The table lists the density and volume per atom of 14 crystals of space group Amm2 that contain selenium, calculated with SevenNet-l3i5 in SevenNet 0.13.0. The mean atomic mass is not a result of the calculations. It follows from the formula.

```
crystal       density (g/cm³)  volume per atom (Å³)  mean atomic mass (u)
Na4SeS                    2.5                 22.33                    34
Sr2Zr2Se5S                4.7                 27.73                    78
RbNbSe3                   4.8                 28.61                    83
Zn3CdSe4                  4.9                 26.46                    78
Zn4Se3O                   5.0                 21.30                    64
Zn2Cd2Te2SeS              5.2                 28.64                    90
AlWSeS3                   5.3                 20.28                    64
Zr2HfTiSe8                5.3                 27.23                    87
Ba2Fe4Se3S3               5.3                 21.51                    69
Zr2Pb2Se5S                5.6                 30.50                   102
Cu4SeS                    5.8                 17.54                    61
BeCdTeSe                  5.8                 23.32                    82
AlWSe3S                   6.0                 22.12                    80
Y3BiSe2O4                 6.3                 18.42                    70
```

Across the table, mean atomic mass and volume per atom largely rise together. Y3BiSe2O4 and Na4SeS do not follow this: Y3BiSe2O4 has the higher mean atomic mass (70 u against 34 u), but its volume per atom is smaller (18.42 Å³ against 22.33 Å³). BeCdTeSe versus Sr2Zr2Se5S is a further counterexample: the mean atomic mass is higher for BeCdTeSe (82 u against 78 u), whereas the volume per atom is smaller for BeCdTeSe (23.32 Å³ against 27.73 Å³). The mean volume per atom is 28.49 Å³ for the 3 crystals that contain zirconium and 22.78 Å³ for all others. Zr2Pb2Se5S has the largest volume per atom in the table (30.50 Å³), and Cu4SeS has the smallest volume per atom (17.54 Å³).